Each row is one of 17 films that contain palladium, with its density of states near the Fermi level and work function as calculated with PBE in CP2K. One thing to keep in mind is that the structures were relaxed beforehand with a different method, PBEsol.

```
crystal	crystal structure	film	DOS within 0.2 eV of the Fermi level (states/eV per atom)	work function (eV)
LaZnPd2(10-10)	P6_3/mmc	7.6 Å	0.559	3.137
CoPdO2(11-20)	R-3m	5.6 Å	0.681	4.528
SrPdPtAs2(110)	P4/nmm	6.6 Å	0.665	3.919
AuPd3(111)	Cu3Au type	9.1 Å	1.497	5.276
NiPdGe2(010)	Pmc2_1	6.0 Å	0.537	4.266
InAuPdSn(11-20)	P3m1	8.4 Å	0.506	4.347
Ni3PdSi4(001)	–	11 Å, Pd at the surface	0.321	4.467
Ni3Pd2As10(001)	–	9 Å, Pd at the surface	0.500	4.572
PdPtSiGe(100)	Pmn2_1	3.6 Å	0.571	4.758
AuPd(10-10)	R-3m	5.7 Å	0.990	5.181
PdBi2(010)	C2/m	8.5 Å	0.489	4.294
LaInPd2(10-10)	P6_3/mmc	4.0 Å	0.721	3.074
PdPt(111)	–	9 Å, Pt at the surface	2.075	5.754
NiAuPdSn(11-20)	P3m1	4.0 Å	0.676	4.551
ScPd3(111)	Cu3Au type	9.1 Å	0.690	4.398
NiPdSi2(100)	Pmn2_1	6.8 Å	0.400	4.687
PdSe2(010)	Pa-3	12.5 Å	0.470	4.872
```

Nothing in the table has a density of states near the Fermi level above that of PdPt(111), 2.075 states/eV per atom, or below that of Ni3PdSi4(001), 0.321 states/eV per atom. Here the density of states near the Fermi level doesn't say much about the work function, and the two don't line up in any clear way. Split the table into the 3 crystals that contain platinum and the others, and the mean density of states near the Fermi level is 1.104 states/eV per atom for the first group and 0.645 states/eV per atom for the second.